This table gives calculated maximum zone-centre phonon frequency without LO shift and lattice parameter a of 6 crystals with the Heusler structure that contain molybdenum. The calculations were done with LDA in GPAW. Unlike the other values, the mean atomic mass comes directly from the formula.

| crystal | mean atomic mass (u) | max. phonon at Γ, no LO shift (cm⁻¹) | a (Å) |
|---|---|---|---|
| Ti2RuMo | 73 | 278 | 6.11 |
| Ta2ZnMo | 131 | 207 | 6.31 |
| Al2NiMo | 52 | 333 | 5.93 |
| Ta2HgMo | 165 | 188 | 6.49 |
| Ti2CuMo | 64 | 259 | 6.09 |
| TiTaMo2 | 105 | 274 | 6.27 |

Most crystals with a higher mean atomic mass have a lower maximum zone-centre phonon frequency without LO shift, with some exceptions. Compare Ti2RuMo and Ti2CuMo. With 73 u, the mean atomic mass of Ti2RuMo is higher than the 64 u of Ti2CuMo, yet its maximum zone-centre phonon frequency without LO shift, 278 cm⁻¹, is higher than 259 cm⁻¹.